For 11 crystals that contain indium, the net spin moments per atom were computed with LDA using SIESTA, and the results are collected in the following table. Prior to these calculations, the structures had been relaxed using PBEsol. The mean atomic mass listed for each crystal is fixed by its formula rather than computed. Whether each of these crystals can be synthesised is not established by such calculations. Some are known only as hypothetical structures.

| crystal | mean atomic mass (u) | net moment per atom (μB) |
|---|---|---|
| VMnInB2 (C2/m) | 48.5 | 0.000 |
| VMn3In2B4 (Cm) | 48.9 | 0.111 |
| Mn9Ga2In (P-62m) | 62.4 | 0.279 |
| VInO3 (R3c) | 42.8 | 0.393 |
| InFe3Cu4 (Pmmm) | 67.1 | 0.881 |
| MnInCu2 (Heusler) | 74.2 | 0.904 |
| MnInNiAu (P4_2/mmc) | 106.4 | 0.936 |
| MnInNiAu (F-43m) | 106.4 | 1.003 |
| MnInNi2 (Heusler) | 71.8 | 1.014 |
| InFe3Ir4 (Pmmm) | 131.4 | 1.511 |
| InFe3Rh4 (Pmmm) | 86.7 | 1.565 |

In general, the mean atomic mass is higher where the net spin moment per atom is larger. Compare VInO3 and VMn3In2B4: the net spin moment per atom is larger for VInO3 (0.393 μB against 0.111 μB), whereas the mean atomic mass of VInO3 is lower (42.8 u against 48.9 u). This does not follow the tendency. Of the crystals listed, InFe3Rh4 has the largest net spin moment per atom, 1.565 μB, and VMnInB2 has the smallest net spin moment per atom, 0.000 μB.